This table covers 11 crystals of the Cu3Au type. For each, the minimum optical phonon frequency, lattice parameter a and Poisson's ratio were computed with PET-OMat-S. UPET was used.

| crystal | min. optical phonon at Γ (cm⁻¹) | a (Å) | Poisson's ratio |
|---|---|---|---|
| La3Al | 34 | 4.98 | 0.2808 |
| ScGa3 | 123 | 4.12 | 0.2918 |
| InFe3 | 117 | 3.81 | 0.3107 |
| Ni3Pt | 153 | 3.65 | 0.3117 |
| Fe3Au | 120 | 3.77 | 0.3615 |
| FeCu3 | 164 | 3.63 | 0.3615 |
| Fe3Pt | 132 | 3.74 | 0.3687 |
| Pt3Sn | 80 | 4.06 | 0.3709 |
| TaPd3 | 96 | 3.97 | 0.4076 |
| AgAu3 | 78 | 4.15 | 0.4316 |
| FeAu3 | 66 | 4.07 | 0.4556 |

The minimum optical phonon frequency ranges from 34 cm⁻¹ for La3Al to 164 cm⁻¹ for FeCu3. On the whole, the lattice parameter a is smaller in crystals whose minimum optical phonon frequency is higher. The trend is not without exceptions. ScGa3 is an exception. Its minimum optical phonon frequency is higher than that of TaPd3 (123 cm⁻¹ against 96 cm⁻¹). Yet its lattice parameter a, 4.12 Å, is larger than that of TaPd3, 3.97 Å.